## Crystals of space group I-4m2 and their band gap, transverse speed of sound and Poisson's ratio

Each row is one of 7 crystals of space group I-4m2, and the columns give its band gap, transverse speed of sound and Poisson's ratio as calculated with PBE using CP2K.

| crystal | band gap (eV) | transverse speed of sound (km/s) | Poisson's ratio |
|---|---|---|---|
| Cd3Se2S | 0.60 | 1.8 | 0.352 |
| In3Sb2As | 0.00 | 2.0 | 0.281 |
| In3AsN2 | 0.00 | 2.1 | 0.355 |
| ZrHfS4 | 0.34 | 2.5 | 0.262 |
| Al2InAs2N | 0.00 | 2.8 | 0.302 |
| AlB2As3 | 0.72 | 4.1 | 0.196 |
| AlB2N3 | 3.25 | 8.1 | 0.188 |

Compare the Poisson's ratio and band gap columns: a higher Poisson's ratio tends to go with a smaller band gap. One pair that goes against it is Cd3Se2S (Poisson's ratio 0.352, band gap 0.60 eV) and In3Sb2As (Poisson's ratio 0.281, band gap 0.00 eV). Cd3Se2S has the higher Poisson's ratio, yet its band gap is larger. Averaged over the 3 crystals that contain indium, the band gap is 0.00 eV. The remaining crystals average 1.23 eV.

Keep in mind that PBE usually gives band gaps below the measured values.